Crystals that contain scandium: transverse speed of sound and shear modulus

Each of the 15 crystals that contain scandium in the table was calculated with SevenNet-0 in SevenNet 0.13.0, and the rows give the resulting transverse speed of sound and shear modulus.

| crystal | structure | transverse speed of sound (km/s) | shear modulus (GPa) |
|---|---|---|---|
| ScIn3 | Cu3Au type | 1.0 | 7.4 |
| ScSb | rock salt | 1.6 | 13.1 |
| Sc9InSn2B3 | P-3m1 | 1.8 | 14.5 |
| YScTe2 | R-3m | 1.9 | 20.7 |
| ScCu | CsCl type | 2.0 | 20.7 |
| ScCuW2O8 | P2 | 2.2 | 35.5 |
| ScFeBi2O6 | R3 | 2.3 | 39.8 |
| LiScO2 | Pnma | 3.7 | 40.3 |
| Li2ScInO4 | I-4m2 | 3.4 | 53.1 |
| Sc2AlGaSiO8 | Cm | 3.8 | 59.8 |
| ScTaO4 | Cmmm | 3.5 | 81.0 |
| Y2Sc4Al3InN10 | C2/m | 4.4 | 99.4 |
| YSc2Al2N5 | C2/m | 4.8 | 104.4 |
| ScAl3O6 | R32 | 5.2 | 105.1 |
| YSc4Al2N7 | Cm | 4.9 | 106.5 |

No crystal here exceeds ScAl3O6 in transverse speed of sound, which reaches 5.2 km/s, and none falls below ScIn3, which comes to 1.0 km/s. In most pairs of crystals, the one with the higher transverse speed of sound also has the higher shear modulus. LiScO2 and Li2ScInO4 go against this tendency: LiScO2 has the higher transverse speed of sound (3.7 km/s against 3.4 km/s), yet its shear modulus is lower, 40.3 GPa against 53.1 GPa. Averaged over the 5 crystals that contain aluminium, the transverse speed of sound is 4.6 km/s, and over the remaining ones it is 2.3 km/s.